Table: mean nearest-neighbour distance and band gap for sheets that contain indium

Below are 15 sheets that contain indium with their mean nearest-neighbour distance and band gap, as calculated in GPAW with PBE+D3(BJ).

```
crystal                                form  mean nearest-neighbour distance (Å)  band gap (eV)
InTeI                          single layer                                2.769           1.99
In2S3                turned 180°, S over In                                2.580           0.88
Ga5InTe6                       single layer                                2.591           1.38
InSb3Te3Se3                    single layer                                2.840           0.45
In8Se5S3                           2 layers                                2.586           1.19
InBiPBr             turned 180°, Bi over In                                2.837           0.00
GaInSeS              turned 180°, Se over S                                2.513           1.22
AlInO3       turned 180°, O over a deeper O                                1.982           0.00
AlInS3                             3 layers                                2.398           1.00
In2BiSb                            4 layers                                3.029           0.00
InSe                   parallel, Se over In                                2.656           1.08
In2Se2S                        single layer                                2.590           0.99
GaIn2Se4                           2 layers                                2.584           0.00
InS                  turned 180°, S over In                                2.530           1.45
GaInS2                  parallel, S over In                                2.447           1.48
```

Looking at the 7 crystals that contain sulfur, their band gap averages 1.17 eV. The other crystals average 0.61 eV. There is no clear pattern linking the mean nearest-neighbour distance to the band gap in this table.